**Worked example: elastic constant C11, elastic constant C44 and elastic constant C12 of crystals of two elements**

Here we look at 9 crystals of two elements. Their elastic constant C11, elastic constant C44 and elastic constant C12, given in the table, come from calculations with PBE carried out in SIESTA 5.4.2.

| crystal | structure | C11 (GPa) | C44 (GPa) | C12 (GPa) |
|---|---|---|---|---|
| NiW | R-3m | 299.4 | 81.6 | 328.6 |
| FeIr3 | Cu3Au type | 385.9 | 183.2 | 207.0 |
| Ta3Nb | Fm-3m | 267.7 | 62.5 | 161.2 |
| FePd3 | Cu3Au type | 211.7 | 84.8 | 139.7 |
| AlAu3 | Cu3Au type | 154.9 | 35.4 | 129.3 |
| NiSi2 | fluorite | 179.9 | 66.6 | 121.9 |
| YIn3 | Cu3Au type | 86.9 | 26.6 | 39.8 |
| TiAs | rock salt | 273.2 | 37.7 | 34.7 |
| BaSr3 | Fm-3m | 26.1 | 15.4 | 12.8 |

If we order the crystals by elastic constant C44, the elastic constant C12 mostly increases along the list, so a higher elastic constant C44 tends to come with a higher elastic constant C12. A case that runs against it is FeIr3, whose elastic constant C44 of 183.2 GPa exceeds the 81.6 GPa of NiW, while its elastic constant C12 of 207.0 GPa is lower than the value for NiW, 328.6 GPa.